The entries in the table are the lattice parameter a and band gap of 7 crystals of space group Fm-3m, computed with r2SCAN+SOC in VASP. The column with the mean atomic mass is taken from the formula of each crystal rather than computed.

```
crystal  mean atomic mass (u)  a (Å)  band gap (eV)
KSbF6                   34.36   9.01          6.454
NaSbF6                  32.34   8.26          6.109
Ca2OsH6                 30.71   7.22          2.900
Sr2OsH6                 41.28   7.62          2.502
Li3Pt                   53.98   6.03          0.000
Li3Au                   54.45   6.24          0.000
Li3Cd                   33.31   6.64          0.000
```

On the whole, the band gap is larger where the lattice parameter a is larger. Sr2OsH6 and Ca2OsH6 show that the rule can fail. The lattice parameter a is larger for Sr2OsH6 (7.62 Å) than for Ca2OsH6 (7.22 Å), whereas the band gap is smaller for Sr2OsH6 (2.502 eV) than for Ca2OsH6 (2.900 eV).